# Electron affinity, band gap and ionisation energy of sheets that contain tellurium

The following table gives the electron affinity, band gap and ionisation energy of 11 sheets that contain tellurium, as calculated with rev-vdW-DF2 in CP2K.

| crystal | form | electron affinity (eV) | band gap (eV) | ionisation energy (eV) |
|---|---|---|---|---|
| Bi2TeSe2 | 2 layers | 5.3 | 0.6 | 5.922 |
| WTeS | 2 layers | 4.8 | 1.0 | 5.823 |
| Pt3Te2Se4 | single layer | 4.2 | 1.0 | 5.286 |
| BiSbTe3 | 3 layers | 4.7 | 0.4 | 5.084 |
| MoTeSe | single layer | 3.8 | 1.2 | 5.076 |
| MoTe2 | 2 layers | 4.0 | 1.0 | 4.928 |
| WMoTe3S | single layer | 3.9 | 1.0 | 4.895 |
| WMoTe4 | 3 layers | 3.9 | 0.9 | 4.833 |
| Ge2TeSe | single layer | 3.6 | 0.7 | 4.359 |
| PbTe | single layer | 3.2 | 1.2 | 4.325 |
| AlCuSb4Te8 | single layer | 3.5 | 0.2 | 3.656 |

The values in the table gave no indication that the band gap depended on the electron affinity in a systematic way.